### A table of point defects in crystals that contain aluminium and their maximum gap near the Fermi level and maximum atomic spin moment

This table collects 8 point defects in crystals that contain aluminium together with their maximum gap near the Fermi level and maximum atomic spin moment. The values come from calculations with optB88-vdW, run in SIESTA 5.4.2. A different method, PBEsol, was used earlier to relax the crystal structures.

| crystal | crystal structure | defect | max. gap near the Fermi level (eV) | max. spin moment of an atom (μB) |
|---|---|---|---|---|
| AlGaO3 | R3c | Ga vacancy, cell of 39 atoms | 3.72 | 0.433 |
| ScAlIn2O6 | R3 | In vacancy (site 2 of 2), cell of 39 atoms | 2.60 | 0.452 |
| AlN | – | Al vacancy, sheet, cell of 31 atoms | 2.18 | 0.860 |
| YAl5N6 | P3m1 | Ge-doped, cell of 36 atoms | 1.94 | 0.191 |
| AlIn3O6 | R3 | In vacancy (site 1 of 3), cell of 39 atoms | 1.76 | 0.420 |
| AlInO3 | R32 | Pb-doped, cell of 40 atoms | 1.23 | 0.213 |
| AlGaTe2 | – | Ga-on-Te antisite (next to 3 Ga), sheet, cell of 36 atoms | 0.87 | 0.212 |
| Al2In2PN3 | Pm | In vacancy (next to 2 N and 2 P), −2.4% biaxial strain in the (001) plane, cell of 31 atoms | 0.56 | 0.472 |

The largest maximum gap near the Fermi level belongs to the Ga vacancy in AlGaO3 (3.72 eV), and the smallest to the In vacancy in Al2In2PN3 (0.56 eV). For this set of crystals, there is no clear link between the maximum gap near the Fermi level and the maximum atomic spin moment. On average, the maximum gap near the Fermi level is 2.33 eV for the 4 crystals that contain oxygen and 1.39 eV for the remaining ones.